Calculated basal-plane product of resistivity and mean free path, mean nearest-neighbour distance and basal-plane Drude plasma energy of crystals of space group R-3m

For 6 crystals of space group R-3m, I ran PBE calculations in VASP and collected the basal-plane product of resistivity and mean free path, mean nearest-neighbour distance and basal-plane Drude plasma energy in the table below.

```
crystal  basal-plane product of resistivity and mean free path (×10⁻¹⁶ Ω m²)  mean nearest-neighbour distance (Å)  basal-plane Drude plasma energy (eV)
TaNbGe2                                                                10.55                               2.6283                                   4.9
Co3Cu                                                                   5.77                               2.4725                                   6.5
Li3Ga2                                                                 14.15                               2.6691                                   5.8
Ti2N                                                                   10.17                               2.0786                                   4.1
HfNbC2                                                                 11.08                               2.2683                                   5.5
RhRu3                                                                   3.77                               2.6803                                   9.4
```

There is a tendency for the mean nearest-neighbour distance to be larger where the basal-plane Drude plasma energy is higher. Co3Cu and TaNbGe2 go against this: the basal-plane Drude plasma energy of Co3Cu is higher (6.5 eV against 4.9 eV), yet its mean nearest-neighbour distance is smaller (2.4725 Å against 2.6283 Å). RhRu3 has the largest mean nearest-neighbour distance in the table at 2.6803 Å, and Ti2N the smallest mean nearest-neighbour distance at 2.0786 Å.